Calculated mean nearest-neighbour distance, electron affinity, minimum direct gap and surface energy for films with (10-10) faces

This table holds the calculated mean nearest-neighbour distance, electron affinity, minimum direct gap and surface energy of 16 films with (10-10) faces. The calculations were done in VASP at the PBEsol level.

```
crystal               crystal structure    film  mean nearest-neighbour distance (Å)  electron affinity (eV)  minimum direct gap (eV)  surface energy (J/m²)
AlIn5N6(10-10)                     P31m   5.2 Å                               2.0129                     4.7                    0.324                   1.57
InAs(10-10)                    wurtzite  14.9 Å                               2.6131                     4.4                    0.409                   0.47
Al2Ga3SbAs3N3(10-10)               P31m  15.4 Å                               2.1195                     4.2                    0.592                  −0.54
HgTe(10-10)                      P3_121   6.5 Å                               2.7399                     4.4                    0.623                   0.26
Pb6SeS5(10-10)                    P-3m1  10.9 Å                               2.7558                     4.1                    0.739                   0.47
CdTe(10-10)                    wurtzite  11.9 Å                               2.7679                     4.0                    1.239                   0.24
GaInO3(10-10)                  P6_3/mmc   8.6 Å                               1.9671                     5.0                    1.304                   1.00
GaSb(10-10)                    wurtzite   3.7 Å                               2.6177                     3.8                    1.543                   0.43
AlAs(10-10)                    wurtzite  13.9 Å                               2.4317                     4.0                    1.563                   0.71
MgTe(10-10)                    wurtzite   7.9 Å                               2.7199                     3.4                    2.483                   0.32
AlN(10-10)                     wurtzite   5.4 Å                               1.7951                     3.2                    2.687                   2.18
CsCdBr3(10-10)                 P6_3/mmc  19.8 Å                               2.9547                     2.8                    2.937                   0.08
Al5GaN6(10-10)                     P31m  14.1 Å                               1.8647                     2.9                    2.950                   2.41
MgO(10-10)                     wurtzite   8.6 Å                               1.9209                     2.6                    3.010                   1.40
LiBr(10-10)                    wurtzite   7.2 Å                               2.4298                     2.2                    4.985                   0.18
Li2HfF6(10-10)                    P-31m  17.2 Å                               1.9757                     1.2                    7.609                   0.28
```

On the whole, a higher surface energy tends to come with a smaller mean nearest-neighbour distance. This does not hold for Pb6SeS5(10-10) and Al2Ga3SbAs3N3(10-10). The surface energy of Pb6SeS5(10-10) is higher (0.47 J/m² against −0.54 J/m²), but its mean nearest-neighbour distance of 2.7558 Å is larger than the 2.1195 Å of Al2Ga3SbAs3N3(10-10). The largest mean nearest-neighbour distance in the table belongs to CsCdBr3(10-10), with 2.9547 Å, and the smallest to AlN(10-10), with 1.7951 Å.